## A table of maximum atomic spin moment and density of states near the Fermi level for crystals that contain manganese

Using r2SCAN in VASP, we calculated the maximum atomic spin moment and density of states near the Fermi level of 16 crystals that contain manganese, and the results are listed below. For the record, PBEsol was used to relax the crystal structures before these values were calculated.

```
crystal,structure,max. spin moment of an atom (μB),DOS within 0.2 eV of the Fermi level (states/eV per atom)
MnGaFeCo,F-43m,2.691,1.0
MnFeCo2Ni,Fmm2,2.746,0.9
Mn3GaC,Pm-3m,2.798,0.7
MnFeCoGe,F-43m,3.018,0.5
Mn2PBr,R-3m,3.186,0.5
Mn3C4,Immm,3.210,0.5
Mn2Ni5Pt,P4/mmm,3.646,0.5
ScMnO3,P6_3/mmc,3.711,0.1
YScMn2O6,P-3m1,3.728,0.1
Ca2HfMnBi4,P-4m2,3.822,0.4
MnNi2Sb,Heusler,3.843,0.5
YMn2Sb2,P-3m1,3.893,0.5
MnCoPd3Pt3,P-4m2,4.028,0.7
Mn2Cu2PbAs,P4mm,4.080,0.3
MnGaSe2Br,P2/m,4.442,0.0
MnZnO2,P-6m2,4.480,0.1
```

Of all entries, MnZnO2 has the largest maximum atomic spin moment at 4.480 μB, and MnGaFeCo has the smallest maximum atomic spin moment at 2.691 μB. There is a general tendency for the density of states near the Fermi level to be lower in crystals whose maximum atomic spin moment is larger. Counterexample: MnCoPd3Pt3, maximum atomic spin moment 4.028 μB, density of states near the Fermi level 0.7 states/eV per atom, against ScMnO3, maximum atomic spin moment 3.711 μB, density of states near the Fermi level 0.1 states/eV per atom. The maximum atomic spin moment is larger for MnCoPd3Pt3, the density of states near the Fermi level higher. Of the crystals listed, 3 contain iron. Their mean maximum atomic spin moment is 2.818 μB, while the others have a mean of 3.759 μB.